A table of lattice parameter a and density for crystals of space group R-3m that contain silicon

The table below lists the lattice parameter a and density of 9 crystals of space group R-3m that contain silicon, and every value in it was calculated with revPBE in SIESTA.

```
crystal    a (Å)  density (g/cm³)
Zr3SiO8    3.636             5.58
Ni4PtSi10  3.936             5.47
CoRuSi4    3.767             5.30
FeRuSi4    3.734             5.21
NiRuSi4    3.921             5.16
Ni4RuSi10  3.890             4.86
CoNi4Si10  3.859             4.69
VNi4Si10   3.829             4.46
CaSi2      3.871             2.32
```

If we compare the lattice parameter a with the density, no clear pattern appears in these data. If we sort the table by lattice parameter a, Ni4PtSi10 comes out on top with 3.936 Å, and Zr3SiO8 sits at the bottom with 3.636 Å. Averaged over the 5 crystals that contain nickel, the lattice parameter a is 3.887 Å. For all the other crystals, the average is 3.752 Å.